**Results for crystals of three elements: density of states near the Fermi level and formation energy**

Runs with PBEsol in VASP 6.6.1 give the density of states near the Fermi level and formation energy of 13 crystals of three elements shown below.

| crystal | DOS within 0.2 eV of the Fermi level (states/eV per atom) | formation energy (eV/atom) |
|---|---|---|
| YAuO2 (P3m1) | 0.3 | −1.710 |
| CrCdO2 (P2_1/m) | 0.4 | −1.130 |
| ScNi3B2 (P6/mmm) | 0.6 | −0.536 |
| AlNi2As (Pmc2_1) | 0.3 | −0.437 |
| TaAlAs (C2) | 0.5 | −0.302 |
| Ti3Sn2Sb2 (C2/m) | 0.9 | −0.259 |
| SrGaCu2 (R-3m) | 0.5 | −0.247 |
| Cd4P2Se (P-6m2) | 0.1 | −0.080 |
| Fe2Co3Ni3 (P-4m2) | 0.8 | −0.040 |
| Re3P2S3 (P-62m) | 0.7 | 0.010 |
| Ni2PdPt (R-3m) | 1.5 | 0.011 |
| TbLuMn4 (F-43m) | 2.0 | 0.029 |
| AgPt2Ir (C2/m) | 1.4 | 0.185 |

- At the top in density of states near the Fermi level stands TbLuMn4 with 2.0 states/eV per atom, at the bottom Cd4P2Se with 0.1 states/eV per atom.
- Crystals with a higher formation energy tend to have a higher density of states near the Fermi level as well.
- Compare Cd4P2Se with ScNi3B2: the formation energy of Cd4P2Se is higher at −0.080 eV/atom (against −0.536 eV/atom), but its density of states near the Fermi level of 0.1 states/eV per atom is lower than the 0.6 states/eV per atom of ScNi3B2.